PET-MAD-S 1.6 calculations in UPET 0.3.1 give the lattice parameter b, density and mean nearest-neighbour distance shown below for 17 crystals of space group F222.

| crystal | b (Å) | density (g/cm³) | mean nearest-neighbour distance (Å) |
|---|---|---|---|
| TiVSi4 | 8.0452 | 4.458 | 2.487 |
| TiNbSi4 | 8.2940 | 4.930 | 2.539 |
| ZrWSi4 | 8.3251 | 7.284 | 2.582 |
| TiWSi2Ge2 | 8.6649 | 8.293 | 2.555 |
| HfTiSi4 | 8.4137 | 6.224 | 2.583 |
| TiVSi2Ge2 | 8.2704 | 5.898 | 2.538 |
| TaNbGe4 | 8.8924 | 9.726 | 2.638 |
| Sc2Ta2GaAs | 8.8804 | 9.241 | 2.708 |
| HfTiSi2Ge2 | 8.6086 | 7.426 | 2.626 |
| GeSn | 7.6207 | 6.841 | 2.790 |
| TiNbGe4 | 8.6432 | 7.489 | 2.628 |
| SnPb | 8.5293 | 8.976 | 3.111 |
| HfWSi4 | 8.2698 | 9.060 | 2.567 |
| SrYIr4C4 | 9.4317 | 11.479 | 2.161 |
| ZrNbGe4 | 8.8338 | 7.678 | 2.682 |
| HfNbGe4 | 8.7521 | 9.271 | 2.673 |
| NbNiSi4 | 8.0140 | 5.433 | 2.559 |

With 9.4317 Å, SrYIr4C4 tops the table in lattice parameter b. At the bottom is GeSn, with 7.6207 Å. Crystals whose density is higher tend to have a larger lattice parameter b as well. Compared with HfTiSi2Ge2, HfWSi4 has a higher density (9.060 g/cm³, 7.426 g/cm³) and still a smaller lattice parameter b (8.2698 Å, 8.6086 Å). Going down the group, the lattice parameter b changes direction: TiNbGe4 8.6432 Å, ZrNbGe4 8.8338 Å, HfNbGe4 8.7521 Å. The 9 crystals that contain silicon have a mean lattice parameter b of 8.3229 Å, the others one of 8.6980 Å.